Crystals of space group Fm-3m: minimum direct gap and lattice parameter a

Using PW91 as implemented in SIESTA, we obtain the minimum direct gap and lattice parameter a of 9 crystals of space group Fm-3m, shown in the table. The mean atomic mass follows from the formula alone and is not a result of the calculations.

```
crystal    minimum direct gap (eV)  mean atomic mass (u)  a (Å)
Li3P                         3.048                  12.9  5.997
KNaZn2F6                     3.867                  30.7  8.150
TiCd2SiO6                    0.493                  39.7  7.491
BaSrTi2O6                    1.755                  41.7  7.966
Ba2TiSiO6                    2.224                  44.7  7.848
BaSrZr2O6                    3.139                  50.3  8.397
Ba2TiPbO6                    1.008                  62.6  8.387
BaSrHf2O6                    3.585                  67.8  8.343
Ba2HfPbO6                    1.583                  75.6  8.568
```

Of all crystals listed, Ba2HfPbO6 shows the largest lattice parameter a, at 8.568 Å, while Li3P shows the smallest, at 5.997 Å. Crystals with a higher mean atomic mass tend to have a larger lattice parameter a as well, although the trend is not strict.

The tendency does not hold for Ba2TiSiO6 and KNaZn2F6. With a mean atomic mass of 44.7 u, Ba2TiSiO6 exceeds KNaZn2F6 (30.7 u) in this respect, but its lattice parameter a of 7.848 Å is smaller than that of KNaZn2F6, which is 8.150 Å. Averaged over the 6 crystals that contain barium, the lattice parameter a is 8.252 Å, compared with 7.213 Å for the rest.